Computed maximum atomic spin moment and defect formation energy for point defects in crystals that contain manganese

Calculated with PBEsol in GPAW, the maximum atomic spin moment and defect formation energy of 20 point defects in crystals that contain manganese are summarized in the following table.

```
crystal    crystal structure                                                                  defect  max. spin moment of an atom (μB)  defect formation energy (eV)
MnAu               CsCl type                                     Mn-on-Au antisite, cell of 32 atoms                             3.668                           1.2
MnGaCo2              Heusler                                            Co vacancy, cell of 31 atoms                             2.708                           1.3
MnAlGe                P4/nmm                                     Al-on-Mn antisite, cell of 24 atoms                             1.974                           0.9
Ca6MnN5             P6_3/mcm                                        F interstitial, cell of 25 atoms                             1.651                          -4.2
Ta2V3Mn                 R-3m                                     Mn-on-Ta antisite, cell of 24 atoms                             2.354                           1.6
MnSe               rock salt                                        H interstitial, cell of 29 atoms                             3.975                           1.2
CsMn2P2               I4/mmm                                             P vacancy, cell of 24 atoms                             2.421                           3.6
Mn2BiSbO6                 R3                       Sb-on-Mn antisite (site 2 of 2), cell of 30 atoms                             4.094                           2.7
SrMn2P2                P-3m1                                            Mn vacancy, cell of 29 atoms                             2.092                           1.5
MnFe               CsCl type                                     Fe-on-Mn antisite, cell of 32 atoms                             2.118                           0.1
NaMnAs                P4/nmm                                     Na-on-As antisite, cell of 24 atoms                             3.337                           4.1
CaMnSi                P4/nmm                                     Si-on-Mn antisite, cell of 24 atoms                             1.927                           0.0
KMnAs                 P4/nmm                                             K vacancy, cell of 23 atoms                             3.371                           1.0
Mn2SeS                  R-3m                                             S vacancy, cell of 27 atoms                             3.927                           3.3
MnGa2Co               I4/mmm                                     Mn-on-Co antisite, cell of 32 atoms                             2.554                           0.4
MnO                     R-3m  Mn vacancy, −3.6% biaxial strain in the (0001) plane, cell of 27 atoms                             4.157                          -3.2
MnP2O6                 P-31m                                             P vacancy, cell of 26 atoms                             2.954                           7.7
Na4MnSN2              P4/mmm                             Na vacancy (10-fold site), cell of 31 atoms                             0.066                           0.3
MnAlCu2              Heusler                                     Cu-on-Mn antisite, cell of 32 atoms                             3.205                          -0.1
MnBi2Te4                   –                              Mn-on-Bi antisite, sheet, cell of 28 atoms                             4.054                           0.8
```

Comparing the defect formation energy with the maximum atomic spin moment across the table reveals no clear trend. The defect formation energy ranges from -4.2 eV for the F interstitial in Ca6MnN5 to 7.7 eV for the P vacancy in MnP2O6. The defects are neutral, and their energies refer to atoms exchanged with the pure elements.